**Survey of mean nearest-neighbour distance and surface energy in films with (001) faces**

Each row gives the calculated mean nearest-neighbour distance and surface energy for one of 15 films with (001) faces. The calculations used PET-OMat-S, run in UPET.

\begin{tabular}{lrrrr}
\hline
crystal & crystal structure & film & mean nearest-neighbour distance (Å) & surface energy (J/m²) \\
\hline
MnS2(001) & Pa-3 & 11.0 Å & 2.247 & 0.9 \\
Al2CuAg2(001) & C2/m & 9.3 Å & 2.671 & 1.0 \\
SnSb(001) & rock salt & 6.2 Å & 2.943 & 0.1 \\
NiRuGe2(001) & P2\_1/m & 6.3 Å & 2.386 & 1.4 \\
ReTeS(001) & F-43m & 10.0 Å & 2.476 & 0.6 \\
FeAsS(001) & P2\_1/c & 10.7 Å & 2.215 & 1.0 \\
Nb2W(001) & I4/mmm & 14.6 Å & 2.772 & 2.3 \\
IrSi(001) & Pnma & 9.4 Å & 2.385 & 1.9 \\
MoPbO4(001) & I4\_1/a & 12.0 Å & 1.904 & 0.2 \\
CdCl2(001) & Pnnm & 5.8 Å & 2.455 & 0.3 \\
FeSi(001) & P2\_13 & 11.2 Å & 2.293 & 2.2 \\
TiO2(001) & I4\_1/amd & 19.1 Å & 1.948 & 1.0 \\
Y5Ru2(001) & C2/c & 10.7 Å & 2.729 & 1.2 \\
PdSbTe(001) & P2\_13 & 10.0 Å & 2.680 & 0.4 \\
HfTi2CN2(001) & Immm & 13.9 Å & 2.127 & 2.5 \\
\hline
\end{tabular}

SnSb(001) shows the largest mean nearest-neighbour distance of the set, 2.943 Å, and MoPbO4(001) the smallest, 1.904 Å. The mean nearest-neighbour distance and the surface energy show no evident connection here.